Outward shift of the neighbours, maximum shift of a host atom and defect formation energy of point defects in crystals that contain antimony

For 13 point defects in crystals that contain antimony, the table gives the outward shift of the neighbours, maximum shift of a host atom and defect formation energy as calculated with PBEsol in VASP 6.6.1.

| crystal | crystal structure | defect | mean outward shift of neighbours (Å) | max. shift of a host atom (Å) | defect formation energy (eV) |
|---|---|---|---|---|---|
| GaIn3Sb3P | Amm2 | In-on-Ga antisite, cell of 32 atoms | 0.133 | 0.14 | 0.22 |
| Al6Sb5As | Pm | As-on-Al antisite (site 2 of 6), cell of 24 atoms | 0.100 | 0.14 | 1.32 |
| BiSbSe3 | – | Sb vacancy, sheet, cell of 34 atoms | 0.040 | 0.19 | 2.45 |
| AlIn2Sb2As | P3m1 | As-on-In antisite (next to 4 Sb), cell of 24 atoms | −0.009 | 0.03 | 1.09 |
| Sb2S3 | – | Sb-on-S antisite (3-fold site), sheet, cell of 30 atoms | −0.026 | 0.14 | 1.30 |
| Sr2SbCl | P3m1 | Sb vacancy, cell of 35 atoms | −0.056 | 0.23 | 3.16 |
| Au5Sb | R32 | Au vacancy (next to 9 Au and 3 Sb), cell of 23 atoms | −0.067 | 0.29 | 0.17 |
| Li3Sb | Fm-3m | Sb vacancy, cell of 31 atoms | −0.074 | 0.17 | 3.48 |
| SrZrPd2Sb2 | R3m | Zr-on-Sb antisite (3-fold site), cell of 24 atoms | −0.156 | 0.41 | 3.99 |
| In3SbP2 | P3m1 | P-on-Sb antisite, cell of 24 atoms | −0.179 | 0.22 | −0.43 |
| GaB3SbAs3 | Pmm2 | B-on-As antisite (site 2 of 3), cell of 32 atoms | −0.314 | 0.38 | 0.89 |
| Al3InSb2As2 | Pmm2 | In vacancy, cell of 31 atoms | −0.373 | 0.58 | 2.08 |
| Ga2SbP | P-4m2 | Sb vacancy, +1% biaxial strain in the (001) plane, cell of 31 atoms | −0.477 | 0.68 | 1.99 |

The maximum shift of a host atom and the defect formation energy show no clear relation in this table.